For 15 crystals that contain nickel, the maximum atomic spin moment, mean nearest-neighbour distance and density were calculated with PBE using GPAW, and the results are collected in the table below.

\begin{tabular}{lrrrr}
\hline
crystal & structure & max. spin moment of an atom (μB) & mean nearest-neighbour distance (Å) & density (g/cm³) \\
\hline
MnNi & R-3m & 0.44 & 2.4613 & 8.74 \\
NiCu3PtIr & P3m1 & 0.61 & 2.5937 & 13.37 \\
Ni3Pd & Pmmm & 0.79 & 2.4949 & 9.68 \\
Ni3Pd & P-6m2 & 0.80 & 2.5034 & 9.57 \\
FeNiB2 & Amm2 & 1.19 & 1.9636 & 7.02 \\
MnFeNi2P2 & Pmn2\_1 & 2.05 & 2.2198 & 7.18 \\
ZnFeNiSn & P4mm & 2.38 & 2.5951 & 8.56 \\
FeNi & P2/m & 2.64 & 2.4978 & 8.34 \\
FeCoNi2 & F-43m & 2.71 & 2.4457 & 8.56 \\
MnNi6O8 & Fm-3m & 2.72 & 2.0161 & 6.00 \\
FeNi & CsCl type & 2.79 & 2.4749 & 8.15 \\
FeNi6Pt & Fm-3m & 2.99 & 2.5498 & 10.68 \\
MnFe2CoNi8 & P4mm & 3.20 & 2.4988 & 8.58 \\
MnFe2Ni8Pt & P4mm & 3.25 & 2.5174 & 9.84 \\
MnNi2Sn & Heusler & 3.47 & 2.6199 & 8.73 \\
\hline
\end{tabular}

There is a general tendency for the mean nearest-neighbour distance to be larger where the density is higher, although the pattern is not strict. Ni3Pd (Pmmm) and ZnFeNiSn illustrate an exception: the density of Ni3Pd (Pmmm) (9.68 g/cm³) is higher than that of ZnFeNiSn (8.56 g/cm³), but the mean nearest-neighbour distance of Ni3Pd (Pmmm) (2.4949 Å) is smaller than that of ZnFeNiSn (2.5951 Å). Of the crystals listed, MnNi2Sn has the largest mean nearest-neighbour distance, at 2.6199 Å, and FeNiB2 the smallest mean nearest-neighbour distance, at 1.9636 Å.